### Calculated maximum atomic spin moment and maximum gap near the Fermi level across point defects in crystals that contain chromium

Listed below are 11 point defects in crystals that contain chromium with their maximum atomic spin moment and maximum gap near the Fermi level, all calculated with r2SCAN in VASP. Prior to these calculations, PBEsol was used to relax the structures.

\begin{tabular}{lrrrr}
\hline
crystal & crystal structure & defect & max. spin moment of an atom (μB) & max. gap near the Fermi level (eV) \\
\hline
HfCrCuSe4 & P2/m & Cu-on-Cr antisite, cell of 28 atoms & 3.1 & 0.225 \\
Cr2CoO4 & spinel & Cr-on-Co antisite, cell of 28 atoms & 3.5 & 0.471 \\
CrFeO3 & R-3 & Pt-doped, cell of 40 atoms & 4.0 & 0.501 \\
MgCr2O4 & I4\_1/amd & Cr-on-Mg antisite, cell of 28 atoms & 3.5 & 0.529 \\
MnCrO4 & P2\_1/m & 12.5\% N & 2.9 & 0.560 \\
CrAuS2 & R-3m & C interstitial, cell of 33 atoms & 3.0 & 0.817 \\
CuCrO2 & C2/m & Pb-doped, cell of 32 atoms & 2.8 & 1.036 \\
ZnCr2O4 & spinel & Zn vacancy, cell of 27 atoms & 2.8 & 1.551 \\
CrF3 & R-3c & 25\% Zn & 2.7 & 2.322 \\
Li3CrO4 & Pmn2\_1 & Li vacancy (site 2 of 2), cell of 31 atoms & 0.8 & 2.465 \\
CrH12IN4Cl2 & C2/m & I-on-Cl antisite, cell of 40 atoms & 3.0 & 2.632 \\
\hline
\end{tabular}

Values of maximum gap near the Fermi level range from 0.225 eV for the Cu-on-Cr antisite in HfCrCuSe4 up to 2.632 eV for the I-on-Cl antisite in CrH12IN4Cl2. As a rule, though not always, the entries with a larger maximum gap near the Fermi level show a smaller maximum atomic spin moment. For the I-on-Cl antisite in CrH12IN4Cl2 (maximum gap near the Fermi level 2.632 eV, maximum atomic spin moment 3.0 μB) and Pb-doped CuCrO2 (maximum gap near the Fermi level 1.036 eV, maximum atomic spin moment 2.8 μB), the tendency fails: the larger maximum gap near the Fermi level belongs to the I-on-Cl antisite in CrH12IN4Cl2, yet its maximum atomic spin moment is larger.